**Crystals of space group Pmn2_1: shear modulus and mean nearest-neighbour distance**

I calculated the shear modulus and mean nearest-neighbour distance of 12 crystals of space group Pmn2_1 with PET-OMat-S in UPET 0.3.1, and the table below lists the results. The mean atomic mass is not a result of the calculations. It follows from the formula.

| crystal | mean atomic mass (u) | shear modulus (GPa) | mean nearest-neighbour distance (Å) |
|---|---|---|---|
| In2SbAs | 106.6 | 22.02 | 2.7255 |
| Cu2PdSn | 88.1 | 37.74 | 2.7082 |
| Pd2GePb | 123.2 | 26.97 | 2.6423 |
| NiPdSn2 | 100.6 | 29.93 | 2.6233 |
| TaNbAsP | 94.9 | 101.06 | 2.5619 |
| RuSbAs | 99.3 | 77.86 | 2.5396 |
| Ta2NbCrP4 | 78.8 | 101.35 | 2.4627 |
| NiPdGe2 | 77.6 | 43.24 | 2.4406 |
| NbMnSi2 | 51.0 | 79.25 | 2.4355 |
| Ga2AsP | 61.3 | 43.40 | 2.4095 |
| NiPdSi2 | 55.3 | 55.59 | 2.3559 |
| SiCN2 | 17.0 | 161.78 | 1.5495 |

SiCN2 has the highest shear modulus in the table (161.78 GPa), and In2SbAs has the lowest shear modulus (22.02 GPa). On the whole the mean nearest-neighbour distance falls as the shear modulus rises, with some exceptions. I note TaNbAsP as an exception. Against Ga2AsP, it has the higher shear modulus (101.06 GPa against 43.40 GPa), while its mean nearest-neighbour distance is larger (2.5619 Å against 2.4095 Å). Averaged over the 3 crystals that contain silicon, the shear modulus is 98.87 GPa. For the rest it is 53.73 GPa.